## Crystals of space group Pmm2 that contain nitrogen: computed densities

Below are the densities of 10 crystals of space group Pmm2 that contain nitrogen. These were computed, not measured. We used MACE-MPA-0 as run in MACE. The mean atomic mass came from the formula alone, not from the calculations.

| crystal | density (g/cm³) | mean atomic mass (u) |
|---|---|---|
| TaWCN | 15.35 | 97.7 |
| ZrHfCN | 9.92 | 73.9 |
| Sc2AlInN4 | 5.38 | 36.0 |
| YSc2AlN4 | 4.59 | 32.7 |
| TaNb2AlCN3 | 8.71 | 56.0 |
| Nb2CN | 7.79 | 53.0 |
| YGaIn2N4 | 7.21 | 55.5 |
| Al4As2PN | 3.35 | 37.8 |
| GaIn3N4 | 6.81 | 58.8 |
| GaAlN2 | 4.64 | 31.2 |

- Of all the crystals, TaWCN reached the highest density: 15.35 g/cm³. Al4As2PN had the lowest density: 3.35 g/cm³.
- A higher density generally went with a higher mean atomic mass. This was a tendency, not a strict rule.
- Compare Nb2CN with GaIn3N4. The density of Nb2CN was 7.79 g/cm³, that of GaIn3N4 was 6.81 g/cm³. The mean atomic mass came to 53.0 u and 58.8 u. So the mean atomic mass of Nb2CN was lower, against the tendency.
- GaIn3N4 was less dense than Nb2CN. This held even though its atoms were heavier. They occupied more space: 14.327 Å³ per atom compared with 11.292 Å³. With density equal to mean atomic mass over volume per atom, that was enough.
- GaAlN2 was another exception. Its density was higher than that of Al4As2PN (4.64 g/cm³ against 3.35 g/cm³). Yet its mean atomic mass was lower than that of Al4As2PN (31.2 u against 37.8 u).
- The volume per atom of Al4As2PN was 18.786 Å³. For GaAlN2 it was 11.162 Å³. That difference explained the result. Al4As2PN had the heavier atoms but was still the less dense of the two, because density is mass per atom over volume per atom.
- The mean density was 10.44 g/cm³ for the 4 crystals that contain carbon. It was 5.33 g/cm³ for all other crystals.